**Crystals of space group Pn-3m that contain oxygen compared by band gap, density and lattice parameter a**

For 6 crystals of space group Pn-3m that contain oxygen, we calculated the band gap, density and lattice parameter a with r2SCAN in VASP, and the results are listed in the table.

| crystal | band gap (eV) | density (g/cm³) | a (Å) |
|---|---|---|---|
| Hg2O | 0.000 | 9.90 | 5.19 |
| Ag2O3 | 0.000 | 6.92 | 5.02 |
| Rb3LiO2 | 1.476 | 3.58 | 6.50 |
| Li2O3 | 0.000 | 2.38 | 4.42 |
| Na3LiO2 | 3.160 | 2.37 | 5.33 |
| K3LiO2 | 2.058 | 2.25 | 6.13 |

Here is a clean trend down a group: Na3LiO2 3.160 eV, K3LiO2 2.058 eV, Rb3LiO2 1.476 eV. The band gap falls with each step. As a rule, the crystals with a higher density have a smaller band gap, though the rule is not strict. Rb3LiO2 and Li2O3 run against this: Rb3LiO2 has the higher density (3.58 g/cm³ against 2.38 g/cm³), yet its band gap is larger (1.476 eV against 0.000 eV). With 2.38 g/cm³ and 2.37 g/cm³, Li2O3 and Na3LiO2 are almost equal in density, yet the band gap is 0.000 eV for Li2O3 and 3.160 eV for Na3LiO2.